Table of density and volume per atom for crystals of space group P-3m1 that contain phosphorus

Using PBE as implemented in the unnamed plane-wave code, the density and volume per atom of 8 crystals of space group P-3m1 that contain phosphorus were calculated. The results are shown below. The mean atomic mass is included for comparison. It follows from the formula and was not calculated.

```
crystal,density (g/cm³),volume per atom (Å³),mean atomic mass (u)
TaTl3P2,9.246,25.6,142.67
RbNbP2,4.292,23.2,60.08
Ga3P2,4.522,19.9,54.22
GaIn2P3,5.467,19.9,65.38
Ge2BiP3,6.312,19.6,74.53
Ga2P3,4.196,18.4,46.47
SiP7,3.077,16.5,30.61
Al4B3P,2.986,11.9,21.42
```

In general, the density tends to be higher where the mean atomic mass is higher, though not in every case. RbNbP2 goes against this trend. Its mean atomic mass is higher than that of Ga3P2, 60.08 u against 54.22 u. Yet its density is lower, 4.292 g/cm³ against 4.522 g/cm³. Although its atoms are heavier, RbNbP2 is the less dense of the two because they take up more room, 23.2 Å³ per atom against 19.9 Å³ for Ga3P2. Density is the mean atomic mass divided by the volume per atom, so the larger volume accounts for the result. The density is highest for TaTl3P2 and lowest for Al4B3P, with values of 9.246 g/cm³ and 2.986 g/cm³.